# Computed mean nearest-neighbour distance and density for crystals of space group I4/mmm that contain copper

For 10 crystals of space group I4/mmm that contain copper, we calculated the mean nearest-neighbour distance and density with CHGNet 0.3.0, using the chgnet package. The results are collected in the table below. The mean atomic mass is given for reference and follows from the formula, not from the calculations.

| crystal | mean nearest-neighbour distance (Å) | mean atomic mass (u) | density (g/cm³) |
|---|---|---|---|
| Cu2Ir | 2.609 | 106.44 | 13.54 |
| Cu2Pd | 2.539 | 77.84 | 9.90 |
| NiCu2 | 2.513 | 61.93 | 9.02 |
| Cu | 2.496 | 63.55 | 8.86 |
| Nd2CuO4 | 2.120 | 59.43 | 7.53 |
| BaCu2As2 | 2.675 | 82.85 | 6.62 |
| BaCu2Se2 | 2.700 | 84.47 | 6.42 |
| BaCu2S2 | 2.582 | 65.71 | 5.62 |
| Ca2Cu6P5 | 2.444 | 47.41 | 5.18 |
| SrCaCu2O4 | 2.112 | 39.85 | 5.16 |

The mean nearest-neighbour distance and the mean atomic mass broadly rise together: a larger mean nearest-neighbour distance usually goes with a higher mean atomic mass. NiCu2 runs against this trend. Its mean nearest-neighbour distance is larger than that of Cu (2.513 Å against 2.496 Å), yet its mean atomic mass is lower (61.93 u against 63.55 u). The mean nearest-neighbour distance ranges from 2.112 Å for SrCaCu2O4 to 2.700 Å for BaCu2Se2.